Below are 8 films with (11-20) faces. For each, the mean nearest-neighbour distance, electron affinity and minimum direct gap were calculated. The calculations used HSE06 in the unnamed plane-wave code.

```
crystal            crystal structure    film  mean nearest-neighbour distance (Å)  electron affinity (eV)  minimum direct gap (eV)
MgTiO3(11-20)                    R3c   5.1 Å                                 1.84                     2.6                    5.054
ZrZnN2(11-20)                   P3m1   9.8 Å                                 1.97                     1.6                    3.300
La2MgHfO6(11-20)                 R-3   8.6 Å                                 2.08                     1.6                    5.045
Al2Ga3SbP4(11-20)                R3m   7.9 Å                                 2.37                     4.0                    1.869
CaCu2S2(11-20)                 P-3m1  11.5 Å                                 2.42                     2.4                    2.260
ZnInAsTe(11-20)                  R3m  10.7 Å                                 2.54                     4.0                    1.492
GaCdSbSe(11-20)                  R3m   6.5 Å                                 2.54                     4.0                    1.682
ScInSe2(11-20)                   R3m   7.6 Å                                 2.64                     3.8                    1.487
```

Where the minimum direct gap is larger, the mean nearest-neighbour distance is mostly smaller. La2MgHfO6(11-20) is an exception. Its minimum direct gap is larger than that of ZrZnN2(11-20), 5.045 eV against 3.300 eV. Yet its mean nearest-neighbour distance is larger, 2.08 Å against 1.97 Å. MgTiO3(11-20) has the largest minimum direct gap in the table, at 5.054 eV. ScInSe2(11-20) has the smallest, at 1.487 eV.